The table lists minimum direct gaps for 15 crystals that contain selenium, calculated with PBEsol in Elk 10.4.9. All structures had been relaxed with PBE+D3(BJ) before these calculations. Mean atomic mass: obtained from the formula, not computed.

```
crystal,minimum direct gap (eV),mean atomic mass (u)
Mo2Te3Se (P3m1),0.92,108.9
W2Se3S (P3m1),1.31,106.1
MoTeSe (P-3m1),1.28,100.8
WSeS (R3m),1.81,98.3
WSeS (P6_3mc),1.71,98.3
HfSeS (P3m1),1.49,96.5
SnSe2 (CdI2 type),0.73,92.2
Ga2TeSe (P-3m1),0.30,86.5
Mo2TeSe2S (P3m1),0.84,84.9
La2SeS2 (P-3m1),1.84,84.2
WMoSe2S2 (P3m1),1.46,83.6
Mo2TeSeS2 (P3m1),0.53,77.1
WMoSeS3 (P3m1),1.15,75.8
MoSeS (R3m),1.67,69.0
MoSeS (P6_3mc),1.60,69.0
```

Of all entries, La2SeS2 has the largest minimum direct gap, 1.84 eV, and Ga2TeSe the smallest minimum direct gap, 0.30 eV. No clear relation between mean atomic mass and minimum direct gap is seen in this table. Mo2TeSe2S and La2SeS2 have nearly the same mean atomic mass (84.9 u and 84.2 u), but their minimum direct gap differs clearly: 0.84 eV and 1.84 eV.